The table below lists the maximum shift of a host atom and defect formation energy of 8 point defects in crystals that contain bismuth. All values were calculated with PET-OMAD-S in UPET.

| crystal | crystal structure | defect | max. shift of a host atom (Å) | defect formation energy (eV) |
|---|---|---|---|---|
| GaInBiSb | R3m | In vacancy, cell of 27 atoms | 0.62 | 0.9 |
| BiSbTeSe2 | – | Sb vacancy, sheet, cell of 19 atoms | 0.31 | 2.3 |
| GaBi | zinc blende | Ga-on-Bi antisite, cell of 32 atoms | 0.27 | 0.7 |
| PdBi | NiAs type | Pd interstitial, cell of 33 atoms | 0.18 | 0.1 |
| PtBiTe | P2_13 | Te-on-Bi antisite, cell of 24 atoms | 0.05 | 0.3 |
| Pd3Bi2S2 | R-3m | Bi-on-Pd antisite, cell of 28 atoms | 0.39 | 1.8 |
| BiSbTe3 | – | Bi-on-Sb antisite, sheet, cell of 20 atoms | 0.08 | -0.3 |
| CaZnBiF | P4/nmm | Bi interstitial, cell of 33 atoms | 1.42 | 2.2 |

At 2.3 eV, the defect formation energy of the Sb vacancy in BiSbTeSe2 is the highest in this set, while the Bi-on-Sb antisite in BiSbTe3 has the lowest defect formation energy, -0.3 eV. The defect formation energy mostly follows the maximum shift of a host atom, so that a larger maximum shift of a host atom tends to come with a higher defect formation energy. One exception is the In vacancy in GaInBiSb compared with the Sb vacancy in BiSbTeSe2: its maximum shift of a host atom is larger, 0.62 Å against 0.31 Å, but its defect formation energy of 0.9 eV is lower than the 2.3 eV of the Sb vacancy in BiSbTeSe2.

The energies listed are those of neutral defects, with atoms added or removed by exchange with the pure elements.